# Band gaps across crystals that contain aluminium

For 13 crystals that contain aluminium we calculated the band gaps with r2SCAN+rVV10 in VASP 6.6.1, and the table collects those values. Before these calculations, the crystal structures had already been relaxed with r2SCAN. Keep in mind that the mean atomic mass comes from the formula, not from the calculations.

| crystal | band gap (eV) | mean atomic mass (u) |
|---|---|---|
| TiAlPt4 (F-43m) | 0.00 | 142.5 |
| Ti2Al2RhIrRu2 (I4mm) | 0.00 | 80.9 |
| Al3Ga2InSb4P2 (C2) | 0.58 | 73.7 |
| Al2InSbAs2 (Imm2) | 0.86 | 73.4 |
| TiAlCoRu (F-43m) | 0.15 | 58.7 |
| AlGa2Ag3S6 (P31c) | 1.48 | 56.9 |
| AlFe6Si (R-3m) | 0.00 | 48.8 |
| Al5GaAs3P3 (P3m1) | 1.63 | 43.5 |
| TaAl2SbO8 (P2) | 3.95 | 40.4 |
| ZrHfAl4C5 (R3m) | 0.00 | 39.8 |
| TaNbAl2O8 (P2) | 3.74 | 38.0 |
| GaAl3N4 (P6_3mc) | 4.14 | 25.8 |
| Al2CO (P-6m2) | 2.42 | 20.5 |

Averaged over the 3 crystals that contain oxygen, the band gap is 3.37 eV, while the others come to 0.88 eV. There's a tendency here in the other direction. Where the band gap is larger, the mean atomic mass is usually lower. If you compare Al2InSbAs2 with ZrHfAl4C5, it goes against the trend. Al2InSbAs2 has the larger band gap (0.86 eV against 0.00 eV), and still its mean atomic mass (73.4 u) is higher than that of ZrHfAl4C5 (39.8 u).